Data for crystals of space group Pmmm: calculated lattice parameter c and Grüneisen parameter

The following data cover 9 crystals of space group Pmmm. For each, the table gives the lattice parameter c and Grüneisen parameter, calculated with PBEsol in VASP 6.6.1.

```
crystal  c (Å)  Grüneisen parameter at 300 K
TiTaW2    4.53                         1.680
TaNbW2    4.55                         1.739
MgTiB4    5.28                         1.302
TiTaCu2   5.38                         1.852
TiTaAl2   5.60                         1.460
Si3GeO8   6.03                         1.209
TiSi3O8   6.13                         1.243
Si3SnO8   6.21                         1.259
ZrTa3C4   6.37                         1.912
```

Sorting the table by the lattice parameter c leaves the Grüneisen parameter without any clear pattern.